Calculated values, PBEsol in VASP: density of states near the Fermi level and mean nearest-neighbour distance for 18 crystals that contain selenium, one row per crystal. The mean atomic mass is fixed by the formula, so it is not part of the calculated results.

```
crystal	DOS within 0.2 eV of the Fermi level (states/eV per atom)	mean atomic mass (u)	mean nearest-neighbour distance (Å)
AuBiTeSe (R3m)	0.32	153.1	2.866
Au3Se2 (P4mm)	0.51	149.8	2.649
Ta2Se (P4/nmm)	0.58	147.0	2.713
CoPb2TeSe2 (P3m1)	0.40	126.5	2.712
Cd3SnTe2Se2 (C2/m)	0.13	108.6	2.852
Cd4SnSe5 (I4/mmm)	0.17	96.3	2.807
Cd5TeSe2S2 (I4mm)	0.14	91.2	2.696
In4Se3S (Pm-3m)	0.51	91.0	2.883
Ba2CuMoSe6 (I4/m)	0.46	90.8	2.638
Nb4Se3 (R-3m)	0.80	86.9	2.645
BaAg2GeSe3S (Cm)	0.01	86.8	2.489
Sc2GeTe2Se2 (R-3m)	0.82	82.2	2.658
TiSnSe4 (Cmmm)	0.31	80.4	2.551
Li2TaNbSe6 (P4/m)	0.26	76.2	2.591
Li3BiSe4 (Cmmm)	0.24	68.2	2.744
NaCu4Se3 (P4/mmm)	0.35	64.3	2.522
Mn5SeS4 (R3m)	0.62	48.2	2.387
Mg4P2Se (P4/mmm)	0.43	34.0	2.623
```

Crystals with a larger mean nearest-neighbour distance mostly have a higher mean atomic mass as well, though not in every case. In4Se3S and Au3Se2 do not fit the trend: mean nearest-neighbour distance 2.883 Å against 2.649 Å, yet mean atomic mass 91.0 u against 149.8 u, so the mean atomic mass of In4Se3S is lower.

The mean nearest-neighbour distance hardly separates Ta2Se from Cd5TeSe2S2 (2.713 Å against 2.696 Å), while the mean atomic mass does: 147.0 u against 91.2 u. The mean nearest-neighbour distance runs from 2.387 Å for Mn5SeS4 up to 2.883 Å for In4Se3S. I should keep in mind that some of these crystals are only hypothetical. The calculations say nothing about whether they can be made.